**Table: band gaps of crystals of space group Amm2 that contain oxygen**

Here are band gaps for 7 crystals of space group Amm2 that contain oxygen. None of these are measured. They were calculated with TPSS in VASP. The atomic positions and cells were first relaxed with r2SCAN. Note on the mass column: it is taken from the formula, not from the calculations.

| crystal | mean atomic mass (u) | band gap (eV) |
|---|---|---|
| BaCaZr2O6 | 46 | 3.5 |
| Zr2HfGeO8 | 47 | 2.8 |
| MgSiAs2O8 | 28 | 2.4 |
| Ba2TiSnO6 | 54 | 2.4 |
| Ba2TiPbO6 | 63 | 0.8 |
| InCuSn2O6 | 51 | 0.0 |
| WMoS3O | 65 | 0.0 |

There is a tendency here. A larger band gap mostly means a lower mean atomic mass. Compare Zr2HfGeO8 with MgSiAs2O8. Zr2HfGeO8 has the larger band gap: 2.8 eV against 2.4 eV. Its mean atomic mass is higher, though: 47 u against 28 u. Not all of these crystals need to exist in practice. Calculations like these do not settle that, and some are only on paper.